Calculated density, formation energy and lattice parameter a of crystals of space group R3m that contain carbon

The table below lists the density, formation energy and lattice parameter a of 11 crystals of space group R3m that contain carbon, all of which were calculated with rev-vdW-DF2 in VASP.

```
crystal    density (g/cm³)  formation energy (eV/atom)   a (Å)
WC                  15.531                      -0.001  2.9550
TiWCN               10.640                      -0.790  3.0424
Tl4GeC2              9.403                       1.202  3.7062
GeSnPbC              7.034                       0.807  4.0575
SnPbSeC              6.686                       0.551  3.6999
TaSi3SnC3            6.520                       0.085  3.0917
HfSi3SnC3            6.266                      -0.007  3.1218
SiSnC2               5.156                       0.600  3.3212
NbSi4Ge4C            4.319                       0.345  3.8048
ZrSiC2               4.236                       0.326  3.2613
Si5SnC4              3.813                       0.107  3.0821
```

Crystals with a higher formation energy tend to have a larger lattice parameter a as well, although the trend is not strict. An exception to the trend appears when SiSnC2 is compared with NbSi4Ge4C. The formation energy of SiSnC2, 0.600 eV/atom, is higher than that of NbSi4Ge4C, 0.345 eV/atom, and still its lattice parameter a is smaller, 3.3212 Å against 3.8048 Å.